### Table of Young's modulus, Debye temperature and minimum optical phonon frequency for crystals that contain arsenic

The table below lists the Young's modulus, Debye temperature and minimum optical phonon frequency of 15 crystals that contain arsenic, calculated with PET-OMAD-S in UPET 0.3.1.

| crystal | Young's modulus (GPa) | elastic Debye temperature (K) | min. optical phonon at Γ (cm⁻¹) |
|---|---|---|---|
| In3AsP2 (I-4m2) | 75 | 268.0 | 55.1 |
| NbWAsP3 (Cm) | 247 | 468.1 | 140.1 |
| Al2GaAsN2 (I-4m2) | 142 | 480.3 | 127.8 |
| AlBAs2 (P-4m2) | 132 | 440.0 | 111.2 |
| AlInAs2 (R3m) | 74 | 277.4 | 48.0 |
| Ga4SbAs3 (P3m1) | 83 | 283.2 | 38.7 |
| YAsO4 (I4_1/a) | 167 | 503.3 | 145.1 |
| RuAsS (P2_1/c) | 249 | 489.8 | 133.6 |
| Ga5InAs4P2 (Pm) | 91 | 313.1 | 48.8 |
| In5AsP4 (Cm) | 78 | 277.8 | 53.1 |
| CdSnAs2 (I-42d) | 64 | 228.5 | 47.5 |
| Ga2InAs3 (Imm2) | 78 | 270.3 | 53.3 |
| AlIn4BAs6 (P3m1) | 64 | 245.9 | 28.2 |
| GaIn3As3N (Pmm2) | 79 | 265.0 | 40.7 |
| TaNbAs2 (Pm) | 116 | 269.8 | 21.5 |

Across the table, the Debye temperature is usually higher where the Young's modulus is higher. Compared with AlInAs2, GaIn3As3N has a higher Young's modulus (79 GPa versus 74 GPa) but a lower Debye temperature (265.0 K versus 277.4 K), contrary to the general pattern. For the 7 crystals that contain indium, the mean Debye temperature comes to 273.9 K, whereas the other crystals average 395.4 K.

Calculations of this kind do not show whether all of these crystals can be made, and some of them exist only on paper.